Below are the band gap, mean nearest-neighbour distance and effective electron mass of 18 crystals of space group I-42m, as calculated using PBEsol in VASP 6.6.1.

| crystal | band gap (eV) | mean nearest-neighbour distance (Å) | electron mass (mₑ) |
|---|---|---|---|
| GaCd2AgSe4 | 0.3 | 2.4996 | 0.045 |
| CdCu2SiSe4 | 0.3 | 2.3746 | 0.055 |
| Zn2AgBO4 | 0.4 | 1.7169 | 0.273 |
| Na4MgZn3As4 | 0.5 | 2.7281 | 0.062 |
| Zn2GaAgSe4 | 0.7 | 2.4472 | 0.069 |
| ZnGa2SiAs4 | 0.8 | 2.4002 | 0.051 |
| AlCd2CuTe4 | 0.8 | 2.6414 | 0.077 |
| KGe2BiO6 | 1.2 | 2.0326 | 0.580 |
| Zn4TeSeS2 | 1.2 | 2.3954 | 0.127 |
| MgZn3O4 | 1.3 | 1.9702 | 0.205 |
| SrTiAl2O6 | 1.4 | 1.9575 | 1.320 |
| CaLi2PbO4 | 1.6 | 2.0376 | 0.534 |
| BaCaSn2O6 | 1.6 | 2.1737 | 0.287 |
| HfSn3O8 | 1.8 | 2.0243 | 0.222 |
| ScZr2AgO6 | 1.8 | 2.1471 | 0.420 |
| KHf2SbO6 | 1.8 | 2.1623 | 0.457 |
| ScAl2GaO6 | 2.2 | 1.8955 | 0.674 |
| NaLaHf2O6 | 4.0 | 2.1547 | 1.259 |

A larger effective electron mass tends to go with a smaller mean nearest-neighbour distance, although not in every case. This does not hold for every pair. NaLaHf2O6 has the larger effective electron mass (1.259 mₑ against 0.273 mₑ for Zn2AgBO4), yet its mean nearest-neighbour distance is larger: 2.1547 Å against 1.7169 Å. For mean nearest-neighbour distance, the extremes are Na4MgZn3As4 at 2.7281 Å and Zn2AgBO4 at 1.7169 Å, the former being the largest and the latter the smallest in the table.